For 12 crystals of space group Cm, the minimum optical phonon frequency and Young's modulus were calculated at the MACE-MPA-0 level using MACE 0.3.16. The results are collected in the following table.

| crystal | min. optical phonon at Γ (cm⁻¹) | Young's modulus (GPa) |
|---|---|---|
| YAl2GaN4 | 103.75 | 148.84 |
| CuAgGeSe3 | 40.16 | 41.46 |
| Ba3HfTi2O9 | 94.90 | 128.41 |
| Ga2In4As3P3 | 48.66 | 71.20 |
| ScBAs2 | 56.84 | 89.56 |
| MnCd5Te4Se2 | 32.75 | 35.28 |
| AlGa7As5N3 | 59.18 | 83.75 |
| AlGa2InSb4 | 41.60 | 59.89 |
| Cd4HgTe3S2 | 19.37 | 37.27 |
| HfFe5Ge2Sn2 | 62.69 | 100.34 |
| CaZnO2 | 84.45 | 83.00 |
| ZnHg2Se2S | 24.82 | 43.21 |

- The highest Young's modulus in the table belongs to YAl2GaN4, with 148.84 GPa. The lowest belongs to MnCd5Te4Se2, with 35.28 GPa.
- The Young's modulus and the minimum optical phonon frequency tend to rise together: where the Young's modulus is higher, the minimum optical phonon frequency is usually higher too.
- An exception: ScBAs2 has a higher Young's modulus than CaZnO2 (89.56 GPa and 83.00 GPa), but the minimum optical phonon frequency of ScBAs2, 56.84 cm⁻¹, is lower than that of CaZnO2, 84.45 cm⁻¹.
- For the 3 entries that contain selenium, the Young's modulus averages 39.98 GPa. For all other entries it averages 89.14 GPa.